# Results for nitrogen interstitials: gap between filled and empty levels and defect formation energy

Here we look at 10 nitrogen interstitials. For each one the table gives gap between filled and empty levels and defect formation energy, calculated with PBE using Quantum ESPRESSO 7.5.

```
crystal    crystal structure                                                                      defect  gap between filled and empty levels (eV)  defect formation energy (eV)
TiO2                P4_2/mnm                                            N interstitial, cell of 25 atoms                                      0.90                           4.6
GaN                 wurtzite  N interstitial, +3.6% biaxial strain in the (0001) plane, cell of 37 atoms                                      0.35                           3.7
Al2GaInN4                 Pm                                            N interstitial, cell of 33 atoms                                      0.33                           3.3
ZrSi5N8                  I-4                                            N interstitial, cell of 29 atoms                                      0.32                           2.7
Al4GaN5                 C2/m                                            N interstitial, cell of 31 atoms                                      0.04                           4.9
RuSb2                   Pnnm   N interstitial, +0.8% biaxial strain in the (001) plane, cell of 25 atoms                                      0.00                           2.6
ZnSiN2                   R3m                                            N interstitial, cell of 29 atoms                                      0.00                           2.6
SrGe2              CdI2 type                                            N interstitial, cell of 28 atoms                                      0.00                           0.7
LiZnN           half-Heusler                                            N interstitial, cell of 49 atoms                                      0.00                           3.1
YSc5N6                  C2/m                                            N interstitial, cell of 25 atoms                                      0.00                           2.9
```

Of all the crystals here, the N interstitial in Al4GaN5 has the highest defect formation energy, with 4.9 eV. The lowest defect formation energy is found for the N interstitial in SrGe2, with 0.7 eV. Most crystals with a higher defect formation energy also have a larger gap between filled and empty levels. This is a tendency, not a strict rule. The tendency does not hold everywhere. Take the N interstitial in Al4GaN5 and the N interstitial in GaN. The defect formation energy of the N interstitial in Al4GaN5 is 4.9 eV and that of the N interstitial in GaN is 3.7 eV, so the N interstitial in Al4GaN5 has the higher defect formation energy. Even so, the gap between filled and empty levels of the N interstitial in Al4GaN5 is smaller than that of the N interstitial in GaN, 0.04 eV compared with 0.35 eV. These defect energies are for neutral defects. The atoms that are added or removed are exchanged with the pure elements.